## Computed mean nearest-neighbour distance and formation energy for crystals of space group Fm-3m

The table lists the mean nearest-neighbour distance and formation energy of 7 crystals of space group Fm-3m, as calculated with r2SCAN+SOC in the unnamed plane-wave code. The mean atomic mass was obtained from the formula, not from the calculations.

```
crystal    mean nearest-neighbour distance (Å)  mean atomic mass (u)  formation energy (eV/atom)
Pt7Sb                                    2.823                   186                     -0.0733
Nb3Mo                                    2.820                    94                     -0.0578
AgPt7                                    2.795                   184                     -0.0042
Al7Pt                                    2.786                    48                     -0.2526
Ca6PbBiN2                                2.646                    68                     -1.0721
GaCu7                                    2.555                    64                     -0.0533
Cu7Si                                    2.534                    59                     -0.0403
```

AgPt7 shows the highest formation energy of the table and Ca6PbBiN2 the lowest. Across the table, the formation energy shows no clear dependence on the mean nearest-neighbour distance.